The table below lists the effective electron mass, refractive index, minimum optical phonon frequency and effective hole mass of 13 crystals of three elements, all calculated with PBE in Quantum ESPRESSO 7.5.

```
crystal,electron mass (mₑ),long-wavelength refractive index,min. optical phonon at Γ (cm⁻¹),hole mass (mₑ)
MgZn3Te4 (Pmm2),0.102,2.8,44.99,0.2
SiPbO3 (cubic perovskite),0.287,2.4,107.46,0.5
CaMg2Sb2 (P-3m1),0.298,3.3,75.22,0.2
GeSiC2 (P-4m2),0.307,2.7,281.23,0.4
MgSiP2 (I-42d),0.357,2.9,121.84,0.3
Si7SnC8 (P3m1),0.388,2.7,78.00,0.6
InPS4 (I-4),0.419,2.3,75.90,0.9
K2BrCl (P4/mmm),0.421,1.5,49.42,1.5
TaSbO5 (Pm),0.467,2.2,58.94,2.1
CsCu3S2 (P-3m1),0.473,2.2,53.18,0.7
BaSrCl4 (P4/mmm),0.486,1.7,66.78,1.2
NbAlO4 (Cmmm),0.864,2.3,-93.93,1.7
PbTiO3 (R3m),1.355,2.7,62.04,0.6
```

Of all entries, CaMg2Sb2 has the highest refractive index at 3.3, and K2BrCl has the lowest refractive index at 1.5. A higher refractive index mostly comes with a smaller effective hole mass in this table, though not in every case. Exceptions exist. For TaSbO5, the refractive index is 2.2 and the effective hole mass 2.1 mₑ, for K2BrCl they are 1.5 and 1.5 mₑ, so the refractive index of TaSbO5 is higher while its effective hole mass is larger. The 3 crystals that contain magnesium have a mean refractive index of 3.0. The rest average 2.3. In the phonon table, a negative frequency stands for an imaginary one. It means the structure is not stable in this form.